**Computed maximum atomic spin moment and gap between filled and empty levels for a set of point defects in crystals that contain germanium**

Listed below are 11 point defects in crystals that contain germanium, each with its maximum atomic spin moment and gap between filled and empty levels as calculated with HSEsol in VASP. Before these calculations, the structures were relaxed with another method, PBEsol.

| crystal | crystal structure | defect | max. spin moment of an atom (μB) | gap between filled and empty levels (eV) |
|---|---|---|---|---|
| CrGeTe3 | – | 25% Al, sheet | 3.380 | 1.2 |
| Ge2SiN4 | R3m | Cr-doped, cell of 28 atoms | 1.959 | 2.0 |
| GeO2 | P4_2/mnm | Fe-doped, cell of 24 atoms | 1.890 | 1.8 |
| SiGeO4 | Pmmm | 25% Fe | 1.811 | 1.8 |
| GeSn3O8 | Pmmm | Sn vacancy (site 1 of 3), cell of 23 atoms | 0.583 | 0.0 |
| Si3Ge3N8 | R3 | Ge vacancy, cell of 27 atoms | 0.577 | 1.3 |
| TiGeN2O | Cm | 8.33% C | 0.346 | 1.6 |
| Si2GeN4 | P2_1/m | In-doped, cell of 28 atoms | 0.272 | 0.0 |
| Rb2GeS3 | C2/m | 16.7% Br | 0.250 | 0.9 |
| SiGe2Sn3N8 | Pm | In-doped, cell of 28 atoms | 0.237 | 0.0 |
| Si2GeO6 | C2 | In-doped, cell of 36 atoms | 0.174 | 0.0 |

Similar in maximum atomic spin moment (0.583 μB and 0.577 μB), the crystals the Sn vacancy in GeSn3O8 and the Ge vacancy in Si3Ge3N8 nonetheless differ markedly in gap between filled and empty levels, at 0.0 eV and 1.3 eV. Crystals with a larger maximum atomic spin moment mostly have a larger gap between filled and empty levels as well.

An exception appears with CrGeTe3 with 25% Al and SiGeO4 with 25% Fe. Although CrGeTe3 with 25% Al has the larger maximum atomic spin moment (3.380 μB against 1.811 μB), its gap between filled and empty levels of 1.2 eV is smaller than the 1.8 eV of SiGeO4 with 25% Fe. In the comparison of the Sn vacancy in GeSn3O8 with Rb2GeS3 with 16.7% Br, the tendency is also broken. Here the Sn vacancy in GeSn3O8 shows the larger maximum atomic spin moment, 0.583 μB as opposed to 0.250 μB, but a gap between filled and empty levels of 0.0 eV that is smaller than the 0.9 eV of Rb2GeS3 with 16.7% Br.